In the table, 19 point defects in crystals that contain tantalum appear with their distance to the site's neighbours and change in volume per atom. Each value was calculated with PBEsol in VASP 6.6.1.

```
crystal    crystal structure                      defect  mean distance to neighbours (Å)  change in volume (%)
TaVC2               I4_1/amd   W-doped, cell of 32 atoms                            2.149                −0.550
TaNbRu6               P4/mmm  Ir-doped, cell of 32 atoms                            2.731                 0.095
ZrTa4C5                 I4/m   N-doped, cell of 30 atoms                            2.276                −0.249
Ta3Al5                P4/mmm                      10% Si                            2.819                −0.848
YTaO4                   P2_1                     6.25% F                            2.153                 1.179
TaNbN2                  Pmm2   O-doped, cell of 32 atoms                            2.236                 0.082
TaNb3C4                 C2/m                       25% H                            2.244                −2.044
TaNb5C6                  R32   S-doped, cell of 24 atoms                            2.329                 3.369
TaNbP4                    Cm  Hf-doped, cell of 36 atoms                            2.775                 0.653
TaNbSb2                 Imm2                       20% W                            2.754                −0.775
TiTaSi4                 F222  Al-doped, cell of 36 atoms                            2.832                 0.536
Ta2VO6              P4_2/mnm  Bi-doped, cell of 36 atoms                            2.274                 3.796
Ta3SbO10                  Pm  Ti-doped, cell of 28 atoms                            1.882                 2.462
Ti2TaAlC2             P6_3mc                      25% Nb                            2.134                 0.093
Ba2LaTaO6                R-3   P-doped, cell of 30 atoms                            2.572                 3.618
Ta2W3C2N3               P3m1                     11.1% H                            2.211                 0.020
Ta2WMo2                 I4mm                      25% Pb                            2.873                 3.144
K2TaNbO6              P4/mmm                    8.33% Cl                            2.377                 6.177
Li3TaO4                I-43m  Mg-doped, cell of 32 atoms                            2.095                 0.500
```

At one end of the range stood K2TaNbO6 with 8.33% Cl, with a change in volume per atom of 6.177 %, the largest change in volume per atom in the table. At the other end stood TaNb3C4 with 25% H, with −2.044 %. Knowing the distance to the site's neighbours of a crystal in this set did not tell us much about its change in volume per atom. For the 6 entries that contain oxygen, the mean change in volume per atom came to 2.955 %, whereas the other entries gave 0.271 %.